This entry covers 10 crystals of space group R3m. Their volume per atom and minimum direct gap were calculated with HSE06, using the unnamed code.

| crystal | volume per atom (Å³) | minimum direct gap (eV) |
|---|---|---|
| CdO | 16.324 | 1.07 |
| ScAgSeS | 20.806 | 2.73 |
| InAgSeS | 21.361 | 0.66 |
| AlGaIn2P4 | 23.003 | 1.79 |
| Al4HgAs4Se | 23.974 | 1.91 |
| CaAl4As4Se | 24.849 | 1.90 |
| Zn5Te2Se3 | 25.458 | 1.47 |
| ZnInAsSe | 26.065 | 0.95 |
| MgCd4Te4Se | 33.700 | 1.39 |
| CdTe | 35.355 | 1.53 |

Knowing the minimum direct gap of a crystal in this table says little about its volume per atom. The volume per atom ranges from 16.324 Å³ for CdO to 35.355 Å³ for CdTe. The 3 crystals that contain tellurium have a mean volume per atom of 31.504 Å³. The others have a mean of 22.340 Å³.